The values of minimum direct gaps shown here for 19 crystals of space group Cm were obtained from calculations with SCAN, run in VASP. All crystals were first relaxed with PBEsol, and the calculations were then performed on the relaxed structures. The mean atomic mass in the table comes from the formula of each crystal rather than from the calculations.

| crystal | minimum direct gap (eV) | mean atomic mass (u) |
|---|---|---|
| AlBN2 | 5.0 | 16 |
| GaAlN2 | 3.4 | 31 |
| InB2PN2 | 1.1 | 33 |
| Ga3AlN4 | 2.8 | 37 |
| ScAlInN3 | 2.5 | 38 |
| YScGaN3 | 1.3 | 41 |
| Y2VInO7 | 3.5 | 41 |
| TaVO5 | 2.0 | 45 |
| Ta2NbPO10 | 2.8 | 46 |
| Zn2CdO3 | 0.5 | 49 |
| SiGe | 0.7 | 50 |
| AlBiO3 | 2.2 | 57 |
| GaAlAs2 | 1.2 | 62 |
| Al2In3SbP4 | 0.6 | 64 |
| CaInTlN2 | 0.6 | 77 |
| Zn4TeSe3 | 1.3 | 78 |
| Al4InSb5 | 1.4 | 83 |
| Cd4HgSe5 | 0.5 | 105 |
| Cd4HgTe5 | 0.6 | 129 |

There is a general tendency for a larger minimum direct gap to go with a lower mean atomic mass. The tendency does not hold for Al4InSb5 and Zn2CdO3. Although the minimum direct gap of Al4InSb5 is larger (1.4 eV compared with 0.5 eV), its mean atomic mass of 83 u is higher than the 49 u of Zn2CdO3. The comparison of Ta2NbPO10 with InB2PN2 also runs against the tendency. The minimum direct gap of Ta2NbPO10 is larger (2.8 eV versus 1.1 eV), but its mean atomic mass is higher (46 u versus 33 u). The 3 crystals that contain cadmium have a mean minimum direct gap of 0.5 eV, compared with 2.0 eV for the others.